Computed minimum optical phonon frequency, elastic constant C33 and bulk modulus for crystals of space group R3m

The values below are calculated with SevenNet-0 in SevenNet 0.13.0 and cover the minimum optical phonon frequency, elastic constant C33 and bulk modulus of 12 crystals of space group R3m.

```
crystal     min. optical phonon at Γ (cm⁻¹)  C33 (GPa)  bulk modulus (GPa)
CoNi2RuSi8                               42      200.7              159.36
Ti4CrFe2Cu                               84      148.8              155.54
Mg2Zn3O5                                 60      210.7              122.69
SmYO2F2                                 109      171.8              119.08
BaHfO2F2                                 61      186.8              117.02
La2PdPtBi2                               47       97.2               69.68
Mg2Cd3SeS4                               24       80.7               49.82
ZnNiTe2                                  35       65.3               42.07
LuScPCl                                 103       44.2               38.62
FeAuSe2                                  39       67.1               36.04
Rb2Ba3Sr3                                39       30.0               16.83
K2Ba3Sr3                                 34       29.0               16.38
```

A higher bulk modulus largely goes together with a higher elastic constant C33, though not for every pair of crystals. Ti4CrFe2Cu departs from this trend: its bulk modulus is higher than that of BaHfO2F2 (155.54 GPa against 117.02 GPa), yet its elastic constant C33 is lower (148.8 GPa against 186.8 GPa). Of all crystals listed, Mg2Zn3O5 shows the highest elastic constant C33, at 210.7 GPa, while K2Ba3Sr3 shows the lowest, at 29.0 GPa. The mean elastic constant C33 is 189.8 GPa among the 3 crystals that contain oxygen and 84.8 GPa among the others.